**Calculated values of density of states near the Fermi level and work function for films that contain nickel**

For 11 films that contain nickel, the density of states near the Fermi level and work function were calculated with r2SCAN+rVV10 using VASP. The results are given in the table below. Structural relaxation had been carried out beforehand with PBEsol, and those structures were used without change.

```
crystal          crystal structure                     film  DOS within 0.2 eV of the Fermi level (states/eV per atom)  work function (eV)
Ni3S2(0001)                    R32                   11.7 Å                                                      0.716                5.39
Ni2Pt4Mo3(001)                   –  12 Å, Ni at the surface                                                      1.001                5.22
Ni2IrRuSi4(110)                  –   8 Å, Ir at the surface                                                      0.457                5.07
CoNi2RuSi4(110)                  –   8 Å, Co at the surface                                                      0.460                5.06
VNi2(001)                     Immm                    7.5 Å                                                      1.353                5.02
Al2Ni(100)                       –   8 Å, Al at the surface                                                      0.297                4.70
MnNi2Sn(110)               Heusler                    6.3 Å                                                      0.493                4.65
MnFeCoNi(110)                 Pmm2                    4.0 Å                                                      0.702                4.53
TiNi(010)                   P2_1/m                    8.0 Å                                                      0.983                4.41
LaYNi4Si4(100)                   –    8 Å, Y at the surface                                                      0.643                4.37
LaZnNi(10-10)                P-62m                   12.3 Å                                                      0.765                2.76
```

The work function and the density of states near the Fermi level did not show any consistent trend with respect to each other in this set. The 3 crystals that contain silicon had a mean density of states near the Fermi level of 0.520 states/eV per atom, compared with 0.789 states/eV per atom for the remainder. For CoNi2RuSi4(110) and VNi2(001), the work function was almost equal, 5.06 eV versus 5.02 eV, while the density of states near the Fermi level was 0.460 states/eV per atom for CoNi2RuSi4(110) and 1.353 states/eV per atom for VNi2(001).